Calculated effective hole mass, effective electron mass and mean nearest-neighbour distance of crystals of three elements

The table gives calculated values for 11 crystals of three elements. It shows the effective hole mass, effective electron mass and mean nearest-neighbour distance. We used OFR2 in VASP for all of them.

```
crystal      structure  hole mass (mₑ)  electron mass (mₑ)  mean nearest-neighbour distance (Å)
CsNa2Bi        Heusler             0.1               0.052                                 3.51
CsNa2Sb        Heusler             0.3               0.297                                 3.44
CsNa2P         Heusler             0.3               0.340                                 3.25
Sr2CaSe3         P-3m1             0.4               0.390                                 3.03
Lu2SnTe          I-42d             0.5               0.906                                 2.89
TiAlAu    half-Heusler             1.7               0.724                                 2.61
Sr2CaO3          P-3m1             0.9               0.524                                 2.49
CdSiP2           I-42d             0.3               0.350                                 2.33
HfGeO4        I4_1/amd             2.4               0.451                                 1.81
B2PN            Pmn2_1             0.4               0.640                                 1.69
Sc2C3N6           C2/m             1.1               0.815                                 1.41
```

There is a trend in the table. Crystals with a larger effective electron mass tend to have a larger effective hole mass. Lu2SnTe and HfGeO4 go against this trend. The effective electron mass of Lu2SnTe is larger (0.906 mₑ against 0.451 mₑ). But its effective hole mass is smaller (0.5 mₑ against 2.4 mₑ). The 3 crystals that contain sodium have a mean effective hole mass of 0.2 mₑ. For the rest, the mean is 1.0 mₑ.